### A table of volume per atom and Young's modulus for crystals of space group P-3m1

Below are calculated values of the volume per atom and Young's modulus for 9 crystals of space group P-3m1, obtained with PBE in VASP.

| crystal | volume per atom (Å³) | Young's modulus (GPa) |
|---|---|---|
| Y2AlN3 | 12.6 | 214 |
| YGa2N3 | 11.4 | 192 |
| Sc2GaInO6 | 12.6 | 113 |
| Si2Sn | 25.2 | 101 |
| Cd2SnSe3 | 25.0 | 65 |
| SrMg2Sb2 | 30.8 | 62 |
| Rb2PdC2 | 27.4 | 35 |
| AlAgTe2 | 25.4 | 31 |
| Cs2GaAgCl6 | 32.0 | 11 |

Of all the crystals listed, Cs2GaAgCl6 has the largest volume per atom (32.0 Å³) and YGa2N3 the smallest (11.4 Å³). As a rule, though not in every case, the crystals with a higher Young's modulus are those with a smaller volume per atom. A counterexample is SrMg2Sb2, whose Young's modulus (62 GPa) is higher than that of AlAgTe2 (31 GPa) but whose volume per atom (30.8 Å³) is larger than the value for AlAgTe2 (25.4 Å³).